For 10 crystals that contain tungsten, the table gives the volumes per atom as calculated with PBE+D4 in VASP 6.6.1. The mean atomic mass follows from the formula alone and is not a result of the calculations.

```
crystal    structure  volume per atom (Å³)  mean atomic mass (u)
WCl6             R-3                  26.0                 56.65
AuW      zinc blende                  24.0                190.41
WSe2        P6_3/mmc                  20.0                113.93
W3Bi      Cu3Au type                  17.6                190.12
WS2              R3m                  17.5                 82.65
WGe        rock salt                  16.8                128.24
WF               R3m                  14.4                101.42
WSi2          P6_222                  13.2                 80.00
WC              Cmmm                  11.4                 97.93
WC         rock salt                  10.3                 97.93
```

With 26.0 Å³, WCl6 tops the table in volume per atom, and WC (rock salt) comes last with 10.3 Å³. No consistent trend links the volume per atom to the mean atomic mass among the crystals listed. W3Bi and WS2 have nearly the same volume per atom (17.6 Å³ and 17.5 Å³), but their mean atomic mass differs clearly (190.12 u against 82.65 u).